Below are 11 crystals that contain germanium. The Young's modulus, longitudinal speed of sound and volume per atom in the table come from PBEsol calculations run in the unnamed code.

| crystal | structure | Young's modulus (GPa) | longitudinal speed of sound (km/s) | volume per atom (Å³) |
|---|---|---|---|---|
| MgGeBi2 | I-42d | 31.4 | 2.9 | 34.0 |
| GePb4Te5 | R-3m | 73.9 | 3.3 | 31.8 |
| Cu2GeTe3 | Imm2 | 62.2 | 3.8 | 26.2 |
| CuAgGe2 | P-3m1 | 75.8 | 4.1 | 17.0 |
| Zn2SiGeSb4 | I-4 | 77.2 | 4.2 | 27.6 |
| IrGe | Pnma | 171.3 | 4.4 | 15.4 |
| SiGe7 | P-43m | 123.0 | 5.3 | 22.4 |
| IrGeP | Pmn2_1 | 296.7 | 5.8 | 15.7 |
| HfGe2N4 | Cc | 230.6 | 6.0 | 11.7 |
| Mn3Fe6Si2Ge | Immm | 208.6 | 6.6 | 10.7 |
| Si7Ge | Pmm2 | 148.3 | 7.9 | 20.3 |

Of all entries, MgGeBi2 has the largest volume per atom (34.0 Å³), while the volume per atom of Mn3Fe6Si2Ge is smallest (10.7 Å³). The volume per atom and the Young's modulus tend to move in opposite directions in this table. Compare SiGe7 with CuAgGe2: at 22.4 Å³ against 17.0 Å³, the volume per atom of SiGe7 is larger, while its Young's modulus of 123.0 GPa is higher than the 75.8 GPa of CuAgGe2.